# Calculated elastic constant C12 and Young's modulus of crystals of space group P-4m2 that contain oxygen

Listed are 12 crystals of space group P-4m2 that contain oxygen with their elastic constant C12 and Young's modulus, all computed at the PBEsol level in the unnamed plane-wave code.

\begin{tabular}{lrr}
\hline
crystal & C12 (GPa) & Young's modulus (GPa) \\
\hline
ZrHfO4 & 232.12 & 187.70 \\
Lu2O3 & 125.60 & 128.70 \\
Y2O3 & 109.49 & 125.73 \\
Gd2O3 & 98.03 & 121.14 \\
Zn3CdO4 & 82.04 & 85.82 \\
La2O3 & 75.86 & 102.96 \\
Cd2SeO & 75.66 & 38.66 \\
MgZnCd2O4 & 70.62 & 74.94 \\
Zn2SeO & 70.05 & 83.97 \\
MgZnO2 & 69.61 & 114.87 \\
Mg2ZnCdO4 & 67.54 & 93.70 \\
MgCdO2 & 63.83 & 79.29 \\
\hline
\end{tabular}

The elastic constant C12 ranges from 63.83 GPa for MgCdO2 to 232.12 GPa for ZrHfO4. Where the elastic constant C12 is higher, the Young's modulus is mostly higher as well.

Against this, Cd2SeO has a higher elastic constant C12 than Mg2ZnCdO4 (75.66 GPa against 67.54 GPa) but a lower Young's modulus (38.66 GPa against 93.70 GPa). La2O3 and Cd2SeO have nearly the same elastic constant C12 (75.86 GPa and 75.66 GPa) but clearly different Young's modulus (102.96 GPa and 38.66 GPa).